We have now calculated the band gaps for 10 crystals that contain scandium, using vdW-DF-cx in SIESTA 5.4.2, and the results are collected in the table. All geometries come from an earlier relaxation with PBEsol. The mean atomic mass is given by the formula of each crystal and is not an output of the calculations.

| crystal | structure | mean atomic mass (u) | band gap (eV) |
|---|---|---|---|
| Ba4ScTa2SbO12 | P4/mmm | 63.5 | 0.0 |
| Sc4C3 | R-3m | 30.8 | 0.2 |
| ScGaNi2 | Heusler | 58.0 | 0.0 |
| ScPbS2 | P4/mmm | 79.1 | 0.0 |
| ScInN2 | Pmma | 46.9 | 1.0 |
| ScSe | rock salt | 62.0 | 0.0 |
| YScGaN3 | Cm | 40.9 | 0.7 |
| YScAlN3 | P3m1 | 33.8 | 0.3 |
| Sc3Al2N5 | R-3m | 25.9 | 0.4 |
| Sc3PbSe4 | Pm-3m | 82.2 | 0.0 |

The mean band gap is 0.6 eV among the 4 crystals that contain nitrogen and 0.0 eV among those that don't. On the whole, the band gap goes down as the mean atomic mass goes up, although some crystals may not fit the trend. Compare ScInN2 with Sc4C3. The mean atomic mass is higher for ScInN2 (46.9 u against 30.8 u), but the band gap of ScInN2 is larger (1.0 eV against 0.2 eV).